Fermi velocity and density of states near the Fermi level computed for crystals with the antifluorite structure

Calculations with PBEsol in FLEUR give the Fermi velocity and density of states near the Fermi level of the 9 crystals with the antifluorite structure shown in the table. The geometries used here come from an earlier relaxation with PBE. The mean atomic mass column is derived from the formula of each crystal, not calculated.

| crystal | mean Fermi velocity (×10⁵ m/s) | DOS within 0.2 eV of the Fermi level (states/eV per atom) | mean atomic mass (u) |
|---|---|---|---|
| Ti2Ni | 2.07 | 1.82 | 51.48 |
| Al2Mo | 3.58 | 1.16 | 49.97 |
| Al2W | 3.75 | 1.16 | 79.27 |
| Si2Sn | 10.36 | 0.61 | 58.29 |
| Ga2Pt | 9.75 | 0.42 | 111.51 |
| In2Pt | 10.91 | 0.40 | 141.57 |
| Al2Pt | 9.86 | 0.40 | 83.01 |
| In2Au | 11.50 | 0.35 | 142.20 |
| Al2Au | 10.87 | 0.31 | 83.64 |

As a rule, though not without exception, a crystal with a higher Fermi velocity has a lower density of states near the Fermi level. The trend does not hold for every pair. Si2Sn has the higher Fermi velocity (10.36 ×10⁵ m/s against 9.75 ×10⁵ m/s), yet its density of states near the Fermi level is higher than that of Ga2Pt (0.61 states/eV per atom against 0.42 states/eV per atom). The series Al2Pt 9.86 ×10⁵ m/s, Ga2Pt 9.75 ×10⁵ m/s, In2Pt 10.91 ×10⁵ m/s varies only one element down a group of the periodic table. The Fermi velocity does not move consistently in either direction. Of all entries, In2Au has the highest Fermi velocity (11.50 ×10⁵ m/s) and Ti2Ni the lowest (2.07 ×10⁵ m/s).